I ran r2SCAN+rVV10 calculations in the unnamed plane-wave code for 15 point defects in crystals that contain tellurium, and the table collects the resulting distance to the site's neighbours, change in volume per atom and maximum gap near the Fermi level.

| crystal | crystal structure | defect | mean distance to neighbours (Å) | change in volume (%) | max. gap near the Fermi level (eV) |
|---|---|---|---|---|---|
| GeBi2Te4 | R-3m | 12.5% Hg | 3.340 | -1.14 | 0.9 |
| PbTe | rock salt | Sb-doped, cell of 32 atoms | 3.157 | -1.01 | 0.8 |
| Sb2Te3 | R-3m | 12.5% Cu | 3.119 | -4.03 | 0.6 |
| Ge4SnTe4Se | R3m | I-doped, cell of 30 atoms | 3.075 | -0.08 | 0.5 |
| SnSb2Te4 | R-3m | 25% Ga | 3.039 | -2.51 | 0.3 |
| Ga2Ag2TeSe3 | Fmm2 | Pb-doped, cell of 32 atoms | 2.972 | 1.69 | 0.3 |
| GeSb2Te4 | R3m | Hf-doped, cell of 28 atoms | 2.905 | -0.22 | 0.4 |
| Ga2Te5 | I4/m | Hg-doped, cell of 56 atoms | 2.824 | -0.15 | 1.1 |
| In4CuAg3Te8 | P-4 | Bi-doped, cell of 32 atoms | 2.795 | 0.22 | 0.3 |
| Zn2CdTe3 | P3m1 | Au-doped, cell of 24 atoms | 2.708 | 0.14 | 1.1 |
| ZnTe | zinc blende | Cr-doped, cell of 32 atoms | 2.688 | 0.49 | 1.2 |
| Ga2TeS2 | I4_1md | I-doped, cell of 30 atoms | 2.665 | 1.65 | 2.0 |
| CdTe | wurtzite | 12.5% Ge | 2.630 | -2.76 | 0.8 |
| MoTe2 | P6_3/mmc | 25% Se | 2.559 | -5.31 | 0.7 |
| Mo4Te5S3 | Cm | 16.7% As | 2.538 | -0.60 | 0.4 |

At the top end of the distance to the site's neighbours column sits GeBi2Te4 with 12.5% Hg with 3.340 Å. At the bottom end sits Mo4Te5S3 with 16.7% As with 2.538 Å. In this table there is no clear relation between the distance to the site's neighbours and the maximum gap near the Fermi level.